The table lists outward shift of the neighbours and maximum shift of a host atom for 9 point defects in crystals that contain aluminium, calculated with PBEsol in the unnamed plane-wave code.

| crystal | crystal structure | defect | mean outward shift of neighbours (Å) | max. shift of a host atom (Å) |
|---|---|---|---|---|
| Al5Rh2 | P6_3/mmc | Al vacancy (next to 4 Al and 3 Rh), cell of 27 atoms | -0.03 | 0.107 |
| Al2GaIn3N6 | Cm | Al vacancy, cell of 35 atoms | 0.36 | 0.406 |
| Ti6Al5Ga | C2/m | Al vacancy (site 1 of 3), cell of 35 atoms | 0.00 | 0.025 |
| Al2GaN3 | Cmc2_1 | N vacancy (site 3 of 3), cell of 47 atoms | -0.02 | 0.114 |
| Al5In3P8 | Cm | Al-on-P antisite (site 7 of 8), cell of 32 atoms | 0.15 | 0.190 |
| Al7Ni | C2/m | Al-on-Ni antisite, cell of 32 atoms | 0.07 | 0.136 |
| AlGaO3 | Cm | O vacancy (next to 3 Al), cell of 29 atoms | -0.02 | 0.190 |
| Al2O3 | R3m | Al vacancy (5-fold site), cell of 34 atoms | 0.05 | 0.225 |
| Sc2AlSi2 | P4/mbm | Si vacancy, cell of 29 atoms | -0.03 | 0.102 |

On the whole, the maximum shift of a host atom is larger for crystals whose outward shift of the neighbours is larger. Not every pair fits. Although the outward shift of the neighbours of the Al vacancy in Ti6Al5Ga is larger than that of the Al vacancy in Al5Rh2 (0.00 Å, -0.03 Å), its maximum shift of a host atom, 0.025 Å, is smaller than the 0.107 Å of the Al vacancy in Al5Rh2.